# A computational survey of minimum direct gaps in crystals of three elements

For 13 crystals of three elements, the minimum direct gaps were determined by calculation. The method was evGW0@r2SCAN and the code was VASP 6.6.1. Structural relaxation was carried out beforehand at the r2SCAN+D3(BJ) level. The mean atomic mass is not a calculated quantity but follows directly from the chemical formula.

| crystal | minimum direct gap (eV) | mean atomic mass (u) |
|---|---|---|
| AlIn7Se8 (Cm) | 1.56 | 91.41 |
| In2TeSe (P-3m1) | 1.11 | 109.05 |
| ZrHf4S10 (C2/m) | 2.07 | 75.05 |
| Ga2TeSe (P3m1) | 1.57 | 86.50 |
| InPS4 (I222) | 4.12 | 45.67 |
| Al2TeSe (P3m1) | 2.68 | 65.13 |
| Hf3SeS5 (R3) | 2.67 | 86.08 |
| GaSeBr7 (Pc) | 4.35 | 78.67 |
| In2TeSe (P3m1) | 1.01 | 109.05 |
| Ga2TeSe (P-3m1) | 1.67 | 86.50 |
| AlIn7S8 (Cm) | 2.14 | 67.95 |
| Sn4TeS7 (P3m1) | 1.81 | 68.91 |
| H10C15O2 (P-1) | 3.79 | 8.23 |

The minimum direct gap and the mean atomic mass broadly move in opposite directions: where the former is larger, the latter is usually lower. Comparing Hf3SeS5 with Sn4TeS7 illustrates a departure from the trend. With a minimum direct gap of 2.67 eV against 1.81 eV, Hf3SeS5 might be expected to follow the pattern, yet its mean atomic mass of 86.08 u is higher than the 68.91 u found for Sn4TeS7. Likewise, GaSeBr7 exceeds Al2TeSe in minimum direct gap, with a larger value of 4.35 eV against 2.68 eV, whilst its mean atomic mass of 78.67 u is higher than the 65.13 u obtained for Al2TeSe.